Table of Debye temperature and minimum optical phonon frequency for crystals of space group Cmcm

Below are 6 crystals of space group Cmcm. For each one, UPET calculations at the PET-OMAD-S level give the Debye temperature and minimum optical phonon frequency shown.

```
crystal,elastic Debye temperature (K),min. optical phonon at Γ (cm⁻¹)
ZrSi2,561.1,161
TiAl2,557.6,172
YGe,348.1,100
CaGa,296.6,106
CaSn,238.9,58
InI,132.7,30
```

The Debye temperature ranges from 132.7 K for InI up to 561.1 K for ZrSi2. As the Debye temperature rises, the minimum optical phonon frequency tends to rise too. The tendency breaks for ZrSi2 and TiAl2. With 561.1 K against 557.6 K, the Debye temperature of ZrSi2 is higher, yet its minimum optical phonon frequency (161 cm⁻¹) is lower than that of TiAl2 (172 cm⁻¹).